### Crystals that contain chlorine: density of states near the Fermi level, band gap and formation energy

The table below lists the density of states near the Fermi level, band gap and formation energy of 8 crystals that contain chlorine. All values were calculated with PBEsol in VASP.

| crystal | structure | DOS within 0.2 eV of the Fermi level (states/eV per atom) | band gap (eV) | formation energy (eV/atom) |
|---|---|---|---|---|
| NiAgSbCl | R3m | 0.559 | 0.000 | −0.10 |
| Ag2AuAsCl6 | Fm-3m | 0.158 | 0.000 | −0.14 |
| SnPbPCl | R3m | 0.074 | 0.000 | −0.40 |
| Na2OsBr3Cl3 | Fmm2 | 0.513 | 0.000 | −0.93 |
| RbZr2PCl6 | P4/mmm | 1.221 | 0.000 | −1.05 |
| Cs2InAgCl6 | P4/mmm | 0.106 | 0.000 | −1.39 |
| Sc2PCl3 | P4/mmm | 0.315 | 0.000 | −1.64 |
| Y2PBrCl2 | Pmmm | 0.255 | 0.000 | −1.72 |

In this table, the density of states near the Fermi level and the formation energy are not related in any clear way. The highest formation energy belongs to NiAgSbCl (−0.10 eV/atom), and the lowest to Y2PBrCl2 (−1.72 eV/atom).